The table collects calculated maximum zone-centre phonon frequency without LO shift, mean nearest-neighbour distance and minimum optical phonon frequency for 10 crystals of space group P4/mmm that contain molybdenum. The method was MACE-MPA-0, and the program MACE. Unlike the other columns, the mean atomic mass was not calculated but taken from the formula.

```
crystal    mean atomic mass (u)  max. phonon at Γ, no LO shift (cm⁻¹)  mean nearest-neighbour distance (Å)  min. optical phonon at Γ (cm⁻¹)
TiMoC2                     42.0                                510.97                               2.1736                            178.8
Al2CoMo                    52.2                                310.51                               2.5202                            113.2
Ti2CoMo                    62.7                                278.95                               2.6450                            116.4
ZrHfMo2N4                  64.7                                504.22                               2.2034                            -80.3
V5Mo3                      67.8                                295.89                               2.6452                             64.2
HfMoC2                     74.6                                586.81                               2.2502                             76.1
TaMoN2                     76.2                                325.07                               2.2031                           -231.4
Nb5Mo3                     94.0                                238.00                               2.7840                             47.9
PtMo                      145.5                                168.28                               2.7397                            117.2
Ta5Mo3                    149.1                                219.21                               2.7821                             47.5
```

Of all the crystals listed, Nb5Mo3 has the largest mean nearest-neighbour distance (2.7840 Å) and TiMoC2 the smallest (2.1736 Å). As a rule, though not always, the crystals whose maximum zone-centre phonon frequency without LO shift is higher are those whose mean nearest-neighbour distance is smaller. An exception is HfMoC2: its maximum zone-centre phonon frequency without LO shift is higher than that of TaMoN2 (586.81 cm⁻¹ against 325.07 cm⁻¹), yet its mean nearest-neighbour distance is larger (2.2502 Å against 2.2031 Å). Where the table gives a negative phonon frequency, the frequency is in fact imaginary. This means the structure cannot be stable as it stands.